The 13 crystals that contain barium in the table below are compared by their band gaps, which were computed with VASP at the r2SCAN level. The geometries were not relaxed as part of these calculations, but had been relaxed beforehand with PBEsol. While the other values come from the calculations, the mean atomic mass is fixed by the formula of each crystal.

| crystal | structure | mean atomic mass (u) | band gap (eV) |
|---|---|---|---|
| BaSrZr2O6 | P4/mmm | 50.3 | 3.803 |
| BaSrHf2O6 | Amm2 | 67.8 | 3.415 |
| BaSrHfTiO6 | I-4 | 54.7 | 2.980 |
| Ba2ZrTiO6 | Pmm2 | 51.0 | 2.828 |
| BaSrTi2O6 | Imm2 | 41.7 | 2.418 |
| BaCaTi2O6 | Fm-3m | 36.9 | 2.240 |
| BaSr2Sn3O9 | P4/mmm | 54.2 | 1.955 |
| BaSr2Hg3 | P-3m1 | 152.4 | 0.000 |
| BaSrWMoO6 | P4mm | 60.1 | 0.000 |
| BaFe4Sb12 | Im-3 | 107.2 | 0.000 |
| BaPd2As2 | Fmmm | 100.0 | 0.000 |
| Ba2SnPbO6 | Fm-3m | 69.7 | 0.000 |
| Ba2NiWS6 | Fm-3m | 71.0 | 0.000 |

Crystals with a larger band gap tend to have a lower mean atomic mass, although this is a general tendency and not a strict rule. Not all crystals fit this pattern, as the case of BaSrHf2O6 and BaCaTi2O6 shows: the band gap of BaSrHf2O6 is larger (3.415 eV against 2.240 eV), while its mean atomic mass is higher (67.8 u against 36.9 u). Likewise, when BaSrHfTiO6 is compared with BaSrTi2O6, the band gap is larger for BaSrHfTiO6 (2.980 eV rather than 2.418 eV), and yet its mean atomic mass is higher (54.7 u rather than 41.7 u).